Computed minimum optical phonon frequency, maximum zone-centre phonon frequency without LO shift, density and mean nearest-neighbour distance for crystals that contain zirconium

The table covers 10 crystals that contain zirconium. Their minimum optical phonon frequency, maximum zone-centre phonon frequency without LO shift, density and mean nearest-neighbour distance were obtained from calculations with PET-OMat-S in UPET 0.3.1.

| crystal | structure | min. optical phonon at Γ (cm⁻¹) | max. phonon at Γ, no LO shift (cm⁻¹) | density (g/cm³) | mean nearest-neighbour distance (Å) |
|---|---|---|---|---|---|
| ZrVMo2 | P2/m | 132.76 | 257 | 8.375 | 2.67 |
| Zr4Hf3N7 | C2/m | 91.54 | 507 | 9.926 | 2.26 |
| ZrHf3O8 | P-43m | -132.02 | 712 | 9.398 | 2.10 |
| ZrSi3Ge2C2 | Pm | 59.28 | 881 | 4.660 | 2.08 |
| Zr2Rh | I4/mcm | 73.23 | 206 | 7.850 | 2.81 |
| Zr2HfGa | Heusler | 106.33 | 165 | 8.696 | 2.99 |
| BaZrTe3 | P6_3/mmc | -53.12 | 220 | 5.784 | 3.11 |
| ZrHfTi2Si4 | Pm | 133.96 | 414 | 6.115 | 2.54 |
| ZrGeO3 | Amm2 | -224.53 | 595 | 4.836 | 1.96 |
| ZrHf4N5 | R-3m | 76.26 | 513 | 12.365 | 2.26 |

Crystals with a higher maximum zone-centre phonon frequency without LO shift tend to have a smaller mean nearest-neighbour distance. Compare ZrHf3O8 and ZrGeO3: maximum zone-centre phonon frequency without LO shift 712 cm⁻¹ and 595 cm⁻¹, mean nearest-neighbour distance 2.10 Å and 1.96 Å. Despite the higher maximum zone-centre phonon frequency without LO shift, ZrHf3O8 has the larger mean nearest-neighbour distance. The maximum zone-centre phonon frequency without LO shift ranges from 165 cm⁻¹ for Zr2HfGa to 881 cm⁻¹ for ZrSi3Ge2C2. Phonon frequencies listed as negative are imaginary. Where they occur, the structure is not stable as given.